Calculated volume per atom and density of crystals that contain tellurium

We report the volume per atom and density of 10 crystals that contain tellurium, calculated at the SevenNet-0 level with SevenNet 0.13.0.

```
crystal	volume per atom (Å³)	density (g/cm³)
Cd3HgTe4 (R3m)	36.561	5.95
Ag2HgSnTe4 (Amm2)	35.294	6.15
Cd2TeSe (Pmn2_1)	33.045	5.42
Ge2Sb2Te2Se2S (Cm)	30.098	5.11
ZnPbTe2 (R-3m)	29.380	7.46
Sn2TeS (R-3m)	28.648	5.75
ZnHgTeS (R3m)	28.208	6.26
PtBiTe (P2_13)	25.722	11.44
LaScCo2Te2 (P-4m2)	21.155	7.29
Pt8Bi2Te (P4/mmm)	18.845	16.87
```

With 16.87 g/cm³, the density of Pt8Bi2Te is the highest in the set. At the other end, Ge2Sb2Te2Se2S has 5.11 g/cm³. A higher density mostly goes with a smaller volume per atom, though not in every case.

Compared with Ge2Sb2Te2Se2S, Cd3HgTe4 has a higher density (5.95 g/cm³ versus 5.11 g/cm³) and yet a larger volume per atom (36.561 Å³ versus 30.098 Å³). Heavier atoms explain why Cd3HgTe4 is denser than Ge2Sb2Te2Se2S although each atom occupies more volume. Its mean atomic mass is 131.0 u, compared with 92.7 u, and density is mean atomic mass over volume per atom.